### Crystals of space group R3m compared by bulk modulus, transverse speed of sound and elastic constant C11

Below are bulk modulus, transverse speed of sound and elastic constant C11 of 14 crystals of space group R3m, calculated with SevenNet-l3i5 using SevenNet.

\begin{tabular}{lrrr}
\hline
crystal & bulk modulus (GPa) & transverse speed of sound (km/s) & C11 (GPa) \\
\hline
Ti5AlSiC3 & 159.7 & 4.5 & 280 \\
Si3GeSn2C4 & 142.0 & 3.7 & 226 \\
ZrHfSiC & 159.3 & 3.2 & 273 \\
HfVSiC & 199.3 & 3.0 & 292 \\
Si3Ge7 & 71.3 & 2.8 & 121 \\
Al2NiCu2 & 150.7 & 2.7 & 235 \\
TiNbPb2O6 & 118.5 & 2.6 & 209 \\
Zr2Hf3NO4 & 267.6 & 2.2 & 328 \\
CaZrCu2Sn2 & 66.8 & 2.2 & 109 \\
Zn3CdSe3S & 56.0 & 2.0 & 86 \\
RuBiO3 & 108.9 & 1.8 & 169 \\
InTlSeS & 42.9 & 1.6 & 67 \\
ZnHgSeS & 48.7 & 1.6 & 69 \\
Tl3BiSe3 & 10.7 & 0.7 & 18 \\
\hline
\end{tabular}

Sorted by the bulk modulus, the crystals come out in exactly the same order as sorted by the elastic constant C11, with no exceptions. These results say nothing about whether each crystal can be synthesised, and a few of them exist only on paper.